The following table gives calculated values for 10 antimony-doped crystals: the change in volume per atom, distance to the site's neighbours and substitution energy, obtained with PBE in the unnamed plane-wave code.

| crystal | crystal structure | defect | change in volume (%) | mean distance to neighbours (Å) | substitution energy (eV) |
|---|---|---|---|---|---|
| CoNi3Si8 | Pmmm | Sb-doped, cell of 24 atoms | 4.569 | 2.4808 | 1.9 |
| SiGe2Sn3N8 | Pm | Sb-doped, cell of 42 atoms | 0.889 | 2.0522 | 1.6 |
| Cd2TeSe | R3m | Sb-doped, −1.2% biaxial strain in the (0001) plane, cell of 28 atoms | 0.409 | 2.7671 | 1.5 |
| AlGaBi2 | Cm | Sb-doped, cell of 24 atoms | -0.877 | 2.7242 | -0.4 |
| SiGe | P1 | Sb-doped, cell of 48 atoms | 1.392 | 2.6091 | 0.9 |
| Si3Ge2 | C2/m | Sb-doped, cell of 40 atoms | 0.982 | 2.6359 | 0.9 |
| V2Si3C5 | P3m1 | Sb-doped, cell of 40 atoms | 2.179 | 2.0903 | 3.1 |
| Li2MgBi | P4/mmm | Sb-doped, cell of 32 atoms | -0.905 | 3.0601 | -0.3 |
| FeCu2GeS4 | I-42m | Sb-doped, cell of 32 atoms | 2.161 | 2.5496 | 1.1 |
| Zn2GeSnN4 | Pc | Sb-doped, cell of 32 atoms | 2.925 | 2.0370 | 2.4 |

Of the crystals in the table, Sb-doped V2Si3C5 has the highest substitution energy (3.1 eV) and Sb-doped AlGaBi2 has the lowest substitution energy (-0.4 eV). The substitution energy mostly runs against the distance to the site's neighbours: crystals with a larger distance to the site's neighbours generally show a lower substitution energy.

The trend does not hold for Sb-doped Cd2TeSe and Sb-doped SiGe. Although Sb-doped Cd2TeSe has the larger distance to the site's neighbours, 2.7671 Å compared with 2.6091 Å, its substitution energy of 1.5 eV is higher than that of Sb-doped SiGe, 0.9 eV. The distance to the site's neighbours of Sb-doped SiGe2Sn3N8 (2.0522 Å) is close to that of Sb-doped V2Si3C5 (2.0903 Å). Their substitution energy, however, differs clearly, at 1.6 eV against 3.1 eV. We consider neutral defects only, and the energies assume that atoms are exchanged with the pure elements.